A table of crystals that contain silicon: density, formation energy and volume per atom

Using PBEsol in SIESTA 5.4.2, we calculated the density, formation energy and volume per atom of 8 crystals that contain silicon, and the results are collected in the table below. Unlike the other columns, the mean atomic mass was not calculated but simply read off the chemical formula.

```
crystal	structure	density (g/cm³)	mean atomic mass (u)	formation energy (eV/atom)	volume per atom (Å³)
Si2GeN4	P2_1/m	3.910	26.4	-0.971	11.2
SiGeC6	P-4m2	4.284	21.6	0.616	8.4
TiPdSi4	Amm2	5.181	44.4	-0.281	14.2
LaZn2Si2	Imm2	5.950	65.2	-0.403	18.2
Ta2Si3C5	R3m	7.086	50.6	-0.044	11.9
HfSiSn2O8	P-1	7.660	47.7	-2.305	10.3
TaW3Si8	C2/m	9.703	79.8	-0.468	13.6
HfNbW2Si4	Pmm2	10.025	93.9	-0.279	15.6
```

- Of all the crystals here, HfNbW2Si4 has the highest density, at 10.025 g/cm³, and Si2GeN4 the lowest density, at 3.910 g/cm³.
- A higher density tends to go with a higher mean atomic mass in this table.
- The comparison of HfSiSn2O8 with LaZn2Si2 goes against the trend. With 7.660 g/cm³ to 5.950 g/cm³, HfSiSn2O8 has the higher density, but with 47.7 u to 65.2 u, its mean atomic mass is the lower of the two.
- Because density is the mean atomic mass divided by the volume per atom, a looser packing can cancel out heavier atoms. That is what happens with LaZn2Si2: its volume per atom is 18.2 Å³, against 10.3 Å³ for HfSiSn2O8, so it is the less dense crystal.